## Crystals of space group R-3m and their net spin moment per atom and Fermi velocity

This table covers 7 crystals of space group R-3m. It gives their net spin moment per atom and Fermi velocity, calculated with PBEsol. The program was GPAW. The atomic positions and cells were relaxed with PBE before this step. The mean atomic mass is taken directly from the formula.

```
crystal  mean atomic mass (u)  net moment per atom (μB)  mean Fermi velocity (×10⁵ m/s)
CrPtO2                     70                      0.74                            5.87
Fe2SO                      40                      0.00                            1.43
Mn2HN                      31                      0.89                            3.01
KTiS2                      38                      0.21                            2.09
CoRh                       81                      1.14                            3.44
Mn2NF                      36                      1.46                            2.79
CrPdO2                     48                      0.71                            2.77
```

The net spin moment per atom ranges from 0.00 μB for Fe2SO to 1.46 μB for Mn2NF. There is a positive tendency. Where the Fermi velocity is higher, the net spin moment per atom is mostly larger too. An exception: CrPtO2 has a higher Fermi velocity than Mn2NF (5.87 ×10⁵ m/s against 2.79 ×10⁵ m/s). Its net spin moment per atom is smaller all the same (0.74 μB against 1.46 μB). Same Fermi velocity, nearly: 2.79 ×10⁵ m/s for Mn2NF, 2.77 ×10⁵ m/s for CrPdO2. The net spin moment per atom, however, is 1.46 μB and 0.71 μB.